We run PET-OMAD-S calculations in UPET 0.3.1 on 19 crystals of two elements and collect their volume per atom and longitudinal speed of sound in the table below.

| crystal | volume per atom (Å³) | longitudinal speed of sound (km/s) |
|---|---|---|
| MgH2 (rutile) | 10.0 | 8.041 |
| ReSi (P2_13) | 13.5 | 5.306 |
| Pd3Ir (Cu3Au type) | 14.3 | 4.871 |
| AgIr3 (Cu3Au type) | 14.6 | 4.674 |
| Li13Ge5 (P-3m1) | 14.6 | 4.895 |
| FeSe2 (Pa-3) | 15.3 | 6.036 |
| Ag3Pt (P6_3/mmc) | 16.1 | 3.921 |
| ScOs2 (P6_3/mmc) | 16.3 | 4.752 |
| Li7Zn (P-6m2) | 17.6 | 4.773 |
| NiTe (NiAs type) | 17.9 | 4.251 |
| SrGa4 (Fmmm) | 20.5 | 3.495 |
| ZrHf3 (Imm2) | 21.9 | 3.564 |
| OsTe2 (Pa-3) | 22.0 | 4.641 |
| LiBi (P4/mmm) | 23.1 | 2.731 |
| SrHf5 (P2/m) | 23.9 | 2.879 |
| Sb2Se (I4_1/amd) | 27.9 | 3.664 |
| LaAs (rock salt) | 28.9 | 4.065 |
| LaY (P4/mmm) | 32.6 | 2.776 |
| SrLi (CsCl type) | 36.5 | 3.219 |

The table shows a clear tendency. Crystals whose longitudinal speed of sound is higher mostly have a volume per atom that is smaller. Take LaAs and SrGa4. The longitudinal speed of sound of LaAs is higher, 4.065 km/s against 3.495 km/s, but its volume per atom, 28.9 Å³, is larger than that of SrGa4, 20.5 Å³. The 3 crystals that contain strontium have a mean longitudinal speed of sound of 3.198 km/s, and the others have one of 4.560 km/s.